## Calculated band gap and volume per atom of crystals with the cubic perovskite structure that contain chlorine

So far, 6 crystals with the cubic perovskite structure that contain chlorine have been calculated with r2SCAN+D3(BJ) in VASP 6.6.1, and their band gap and volume per atom are listed in the table. Mean atomic masses were taken from the formulas, not from the calculations.

\begin{tabular}{lrrr}
\hline
crystal & mean atomic mass (u) & band gap (eV) & volume per atom (Å³) \\
\hline
RbCdCl3 & 61 & 2.5 & 27.968 \\
CsCdCl3 & 70 & 2.5 & 28.634 \\
CsPbCl3 & 89 & 2.4 & 35.694 \\
RbPbCl3 & 80 & 2.3 & 35.182 \\
RbSnCl3 & 62 & 0.8 & 33.096 \\
RbEuCl3 & 69 & 0.5 & 34.381 \\
\hline
\end{tabular}

The largest volume per atom in the table belongs to CsPbCl3, at 35.694 Å³, and the smallest to RbCdCl3, at 27.968 Å³. As a rule, a larger volume per atom goes along with a higher mean atomic mass in this table. The trend does not hold for RbSnCl3 and CsCdCl3. Although RbSnCl3 has the larger volume per atom (33.096 Å³ against 28.634 Å³), its mean atomic mass is lower: 62 u against 70 u.